For 21 crystals of three elements, the density of states near the Fermi level and Fermi velocity given below were calculated with vdW-DF2 using SIESTA. The geometries come from an earlier relaxation with PBEsol.

```
crystal     structure  DOS within 0.2 eV of the Fermi level (states/eV per atom)  mean Fermi velocity (×10⁵ m/s)
TaWN2            P3m1                                                      0.740                            2.78
WSiGe            I4mm                                                      0.170                            4.84
Mg2ScTa          Pmm2                                                      0.924                            2.96
Hg2SeS         P4/mmm                                                      0.398                            5.20
Fe2CoNi          Pmmm                                                      0.945                            3.08
ZrVN2            R-3m                                                      0.519                            4.03
KVS2              R3m                                                      1.038                            0.79
MnCo2Si       Heusler                                                      0.286                            5.44
NiPtSi2          P4mm                                                      0.253                            5.70
TiNbSi2          Immm                                                      0.483                            5.42
ZrTiN2         P4/mmm                                                      0.429                            7.01
AlCuAg           P3m1                                                      0.295                            9.62
KVSe2             R3m                                                      1.049                            0.94
TiGa2Ag         P-6m2                                                      0.556                            3.62
NiPtSi   half-Heusler                                                      0.512                            5.72
FeNiB2           Amm2                                                      0.374                            3.58
TiAl2Ag         P-6m2                                                      0.486                            3.75
TaMoC2           Imm2                                                      0.590                            3.33
KVTe2             R3m                                                      0.945                            1.23
ZrTiN2           R-3m                                                      0.408                            6.42
ZrHfN2           R-3m                                                      0.316                            8.50
```

- The Fermi velocity ranges from 0.79 ×10⁵ m/s for KVS2 to 9.62 ×10⁵ m/s for AlCuAg.
- Comparing any two crystals, the one with the higher density of states near the Fermi level usually has the lower Fermi velocity.
- The tendency does not hold for ZrTiN2 (P4/mmm) and WSiGe. Although ZrTiN2 (P4/mmm) has the higher density of states near the Fermi level, 0.429 states/eV per atom compared with 0.170 states/eV per atom, its Fermi velocity of 7.01 ×10⁵ m/s is higher than the 4.84 ×10⁵ m/s of WSiGe.
- One element descends its group in the series KVS2 0.79 ×10⁵ m/s, KVSe2 0.94 ×10⁵ m/s, KVTe2 1.23 ×10⁵ m/s, and the Fermi velocity becomes larger at each step.
- Of the crystals listed, 3 contain potassium. Their mean Fermi velocity is 0.99 ×10⁵ m/s, compared with 5.06 ×10⁵ m/s for the others.